The following table gives calculated values for 17 crystals of space group F-43m. The elastic constant C11, elastic constant C12 and mean nearest-neighbour distance were computed with MACE-MPA-0, and all runs were performed with MACE 0.3.16.

```
crystal     C11 (GPa)  C12 (GPa)  mean nearest-neighbour distance (Å)
TaNbCo4        331.00      195.2                                2.520
TiTaCuRu       177.26      188.6                                2.700
TaAlCoAg       170.50      182.9                                2.689
NbCo4Mo        300.97      167.3                                2.489
AlNiCuRu       187.97      163.9                                2.535
AlCoNiCu       169.02      162.7                                2.471
AlNiCu2        146.52      142.4                                2.501
Sc4ZnCdO8      194.99      118.4                                2.097
CrCoCuPb       109.14      105.9                                2.707
BaSrHfTiO6     299.02       99.2                                2.180
In5CuO8        153.12       88.8                                2.150
BaNaNbSnO6     279.01       79.7                                2.198
YZnAlPd        117.86       79.1                                2.882
MgZn4O8         71.99       64.5                                2.030
GaNi4CuSe8      98.08       60.2                                2.432
InMo4Se8       110.94       56.4                                2.518
CuRu2P2I2       58.87       55.2                                2.402
```

The elastic constant C12 ranges from 55.2 GPa for CuRu2P2I2 to 195.2 GPa for TaNbCo4. On the whole, elastic constant C11 and elastic constant C12 move in the same direction across the table, although individual crystals depart from this. One departure from the trend concerns BaSrHfTiO6 and TaAlCoAg. With an elastic constant C11 of 299.02 GPa, BaSrHfTiO6 lies above TaAlCoAg at 170.50 GPa, but its elastic constant C12, 99.2 GPa, is lower than that of TaAlCoAg, 182.9 GPa. NbCo4Mo and BaSrHfTiO6 show that a similar elastic constant C11 need not imply a similar elastic constant C12: their elastic constants C11 are 300.97 GPa and 299.02 GPa, their elastic constants C12 167.3 GPa and 99.2 GPa. It should be stated that calculations of this kind do not establish whether all of these crystals can be made, and some of them exist only on paper.